Using SIESTA 5.4.2 with LDA, I calculated the band gap and effective electron mass of 6 crystals that contain gold, as listed below. All structures had been relaxed with PBE+D3(BJ) first, and the calculations here were done on those. The mean atomic mass was derived from the formula rather than from the runs.

| crystal | band gap (eV) | electron mass (mₑ) | mean atomic mass (u) |
|---|---|---|---|
| AuBiBr4 (Cmmm) | 0.5 | 0.32 | 120.93 |
| AlAuSe2 (Pmn2_1) | 0.3 | 0.26 | 95.47 |
| AuBiCl4 (Cmmm) | 0.9 | 0.45 | 91.29 |
| InAuCl4 (C2/m) | 0.8 | 0.48 | 75.60 |
| GaAuCl4 (C2/m) | 1.0 | 0.46 | 68.08 |
| AlAuCl4 (C2/m) | 1.5 | 0.49 | 60.96 |

The band gap ranged from 0.3 eV for AlAuSe2 up to 1.5 eV for AlAuCl4. The mean atomic mass and the band gap tended to move in opposite directions: where the mean atomic mass was higher, the band gap was mostly smaller. AuBiBr4 and AlAuSe2 did not fit this. The mean atomic mass of AuBiBr4 was higher (120.93 u against 95.47 u), but its band gap was larger, 0.5 eV against 0.3 eV. With only one element replaced by the next one down its group, the band gap went down each time (AlAuCl4 1.5 eV, GaAuCl4 1.0 eV, InAuCl4 0.8 eV).